This table gives the minimum direct gap and formation energy of 9 crystals that contain selenium. Every value was computed with rev-vdW-DF2 using VASP.

| crystal | structure | minimum direct gap (eV) | formation energy (eV/atom) |
|---|---|---|---|
| Al4Se3S | Cm | 1.5 | -0.800 |
| W4Se7S | P3m1 | 1.1 | -0.598 |
| W2Mo2Te6SeS | Pm | 0.8 | -0.298 |
| MgTiSe3 | P4mm | 0.8 | -0.815 |
| Ga8Se7S | Pm | 0.7 | -0.584 |
| Ge4TeSe3 | P2_1/m | 0.5 | -0.195 |
| BiSbTeSe2 | R3m | 0.3 | -0.247 |
| PbSe | rock salt | 0.3 | -0.573 |
| BiSbTe2Se | Cm | 0.2 | -0.215 |

Among all entries, Ge4TeSe3 shows the highest formation energy (-0.195 eV/atom) and MgTiSe3 the lowest (-0.815 eV/atom). Crystals with a larger minimum direct gap mostly have a lower formation energy, though there are exceptions. Consider W4Se7S and MgTiSe3. Although the minimum direct gap of W4Se7S is larger (1.1 eV against 0.8 eV), its formation energy is higher: -0.598 eV/atom against -0.815 eV/atom. Crystals that contain tellurium, 4 in all, reach a mean formation energy of -0.239 eV/atom. The remaining ones come to -0.674 eV/atom.